### Calculated formation energy, volume per atom and maximum atomic spin moment of crystals of four elements

Calculations with PBE+U, performed in VASP, provide the formation energy, volume per atom and maximum atomic spin moment of the 8 crystals of four elements gathered in the following table. The mean atomic mass is not a result of the calculations but follows directly from the chemical formula.

```
crystal     structure  formation energy (eV/atom)  mean atomic mass (u)  volume per atom (Å³)  max. spin moment of an atom (μB)
EuCu2GeS4      P3_121                      -1.036                 59.99                  21.1                              6.74
La3VSnO8         Cmcm                      -3.242                 54.95                  16.1                              0.00
Ba3Mn2MoO9   P6_3/mmc                      -2.569                 50.79                  13.9                              4.05
Cs2Na2VO4        C2/m                      -1.812                 47.42                  18.8                              0.96
KHf2MnF11         P-1                      -3.835                 44.00                  15.8                              4.70
VMnAg2F7         Imma                      -2.433                 41.33                  14.8                              4.67
VSbO3F         P2_1/c                      -2.342                 39.95                  14.1                              1.07
CsKCr2F8       P4/nmm                      -3.102                 35.67                  16.1                              2.90
```

Among these crystals, EuCu2GeS4 has the largest maximum atomic spin moment, at 6.74 μB, while La3VSnO8 has the smallest, at 0.00 μB. The mean atomic mass does not follow the maximum atomic spin moment in any recognizable way across these crystals. The mean maximum atomic spin moment is 1.52 μB among the 4 crystals that contain oxygen and 4.75 μB among the remaining ones. These results do not establish that each crystal can actually be made. Some of the structures considered exist only on paper.